Table lists 14 crystals that contain nitrogen with effective electron mass and minimum direct gap, calculated with LDA in the unnamed plane-wave code. The mean atomic mass column comes from the formula, not from the calculations.

```
crystal            electron mass (mₑ)  minimum direct gap (eV)  mean atomic mass (u)
YSc2Ga2N5 (Imm2)                0.293                      0.9                 38.83
H4NF (P6_3mc)                   0.621                      6.4                  6.17
YAl2N3 (P-3m1)                  0.343                      1.2                 30.82
Y2ScInN4 (R-3m)                 0.390                      1.4                 49.20
Lu3GaInN5 (R3m)                 0.381                      1.5                 77.95
HfSi2GeSn2N8 (Pm)               0.324                      1.7                 46.91
YSc2In2N5 (Imm2)                0.268                      0.9                 47.85
ScInN2 (P3m1)                   0.202                      1.2                 46.95
ScInN2 (P-3m1)                  0.187                      1.2                 46.95
BN (wurtzite)                   0.407                      8.3                 12.41
MgGeN2 (R3m)                    0.144                      0.4                 31.24
Ge3N4 (P31c)                    0.276                      2.5                 39.13
InBN2 (P3m1)                    0.162                      0.4                 38.41
AlB3N4 (P-6m2)                  0.791                      3.0                 14.43
```

Crystals with a larger minimum direct gap mostly have a larger effective electron mass as well. Ge3N4 and YAl2N3 go against the trend. Minimum direct gap: 2.5 eV and 1.2 eV. Effective electron mass: 0.276 mₑ and 0.343 mₑ, so the effective electron mass of Ge3N4 is smaller. The largest effective electron mass belongs to AlB3N4 (0.791 mₑ) and the smallest to MgGeN2 (0.144 mₑ).

These calculations do not show whether all of these crystals can be made. Some exist only on paper.